Band gaps for a set of crystals of space group P3m1 that contain tellurium

For 10 crystals of space group P3m1 that contain tellurium, the table gives the band gaps as obtained from PBEsol calculations carried out with GPAW. The geometries entering these calculations come from an earlier relaxation with PBE. The column with the mean atomic mass is taken from the formula of each crystal rather than computed.

```
crystal     mean atomic mass (u)  band gap (eV)
AuSn2SbTe5                132.68          0.000
Zn5CuTe6                   96.34          0.000
Cd3TeSe2                  103.80          0.000
ZnCdTeSe                   96.09          0.000
MgHg3Te2S2                118.17          0.000
MgCd3Te2S2                 85.11          0.154
Cd5HgTe6                  127.35          0.169
MnZn5Te6                   95.62          0.301
MgZn3Te2S2                 67.47          0.408
ZnPb2Te2S                 127.84          0.860
```

The band gap does not follow the mean atomic mass in any recognisable way here. The series MgZn3Te2S2 0.408 eV, MgCd3Te2S2 0.154 eV, MgHg3Te2S2 0.000 eV replaces a single element by the next one down its group, and each step lowers the band gap.

A calculation of this kind does not establish that a crystal can be made, and some of the crystals considered here exist only on paper.